Here 17 films that contain copper appear with their work function, mean nearest-neighbour distance and surface energy, each computed with PBEsol using the unnamed code.

| crystal | crystal structure | film | work function (eV) | mean nearest-neighbour distance (Å) | surface energy (J/m²) |
|---|---|---|---|---|---|
| MgAl2Cu(001) | Cmcm | 10.6 Å | 4.20 | 2.518 | 1.59 |
| Al2Cu(010) | Cmcm | 5.8 Å | 4.49 | 2.608 | 1.30 |
| CuPd(110) | CsCl type | 14.7 Å | 5.16 | 2.554 | 1.76 |
| ZnCu(11-20) | R-3m | 3.9 Å | 4.10 | 2.497 | 1.54 |
| NiCu2Pt(010) | C2/m | 6.6 Å | 4.75 | 2.464 | 2.29 |
| CuAu5Sn6(100) | C2/m | 19.8 Å | 4.65 | 2.732 | 0.80 |
| Zn2NiCu(110) | Pmmm | 8.4 Å | 4.84 | 2.490 | 1.46 |
| InCuO2(11-20) | P3m1 | 8.6 Å | 4.74 | 1.975 | 0.59 |
| CoCuAg2(010) | C2/m | 5.4 Å | 4.35 | 2.465 | 1.37 |
| CoCu2(110) | C2/m | 9.4 Å | 4.35 | 2.387 | 2.29 |
| Al2CuAg(110) | Pmmm | 4.1 Å | 4.45 | 2.592 | 1.13 |
| MgCu4P2(001) | P4_2/mnm | 5.6 Å | 4.99 | 2.290 | 1.17 |
| AlCo2Cu(001) | C2/c | 4.1 Å | 4.81 | 2.396 | 1.83 |
| Ba2CuO3(100) | Immm | 9.4 Å | 2.65 | 2.122 | 1.24 |
| CuAuPdSn2(11-20) | P3m1 | 6.7 Å | 4.52 | 2.632 | 0.84 |
| Cu5Ir(100) | C2/m | 12.5 Å | 5.14 | 2.521 | 1.79 |
| Cu3SbTe4(100) | I-42m | 15.1 Å | 4.91 | 2.540 | 0.52 |

We split the table: the 3 crystals that contain cobalt average 1.83 J/m² in surface energy, the others 1.29 J/m². Sorting by the surface energy leaves the mean nearest-neighbour distance without any clear pattern.